The following table gives effective hole mass and minimum direct gap for 10 crystals of space group Pm. The values were obtained with LDA, as implemented in CP2K. The geometries were taken from an earlier relaxation with PBEsol. Only the chemical formula is needed for the mean atomic mass, so it is not a result of the calculations.

```
crystal      mean atomic mass (u)  hole mass (mₑ)  minimum direct gap (eV)
In4TeSeS2                    91.2            0.34                      1.0
Si2GeN4                      26.4            1.09                      4.0
Al3Ga3In2N8                  39.5            0.61                      1.2
Al6Sb5As                     70.5            0.18                      0.7
Al5InSb6                     81.7            0.16                      1.0
YAlGa2N4                     38.9            2.15                      2.1
ScAlGa2N4                    33.4            1.36                      2.8
Al2Ga2AsP3                   45.2            0.21                      1.3
Sc2In3B3N8                   36.2            0.60                      1.0
Al3InAs4                     61.9            0.20                      1.1
```

Si2GeN4 shows the largest minimum direct gap in the table, 4.0 eV, while Al6Sb5As shows the smallest, 0.7 eV. In general, the minimum direct gap is smaller where the mean atomic mass is higher. The tendency fails for Al2Ga2AsP3 and Sc2In3B3N8. Although Al2Ga2AsP3 has the higher mean atomic mass, 45.2 u against 36.2 u, its minimum direct gap of 1.3 eV is larger than the 1.0 eV of Sc2In3B3N8. Al6Sb5As and In4TeSeS2 form another exception. Although In4TeSeS2 has the higher mean atomic mass of the two, at 91.2 u compared with 70.5 u, its minimum direct gap of 1.0 eV is larger than the 0.7 eV of Al6Sb5As. Averaged over the 5 crystals that contain nitrogen, the minimum direct gap is 2.2 eV, compared with 1.0 eV for the rest.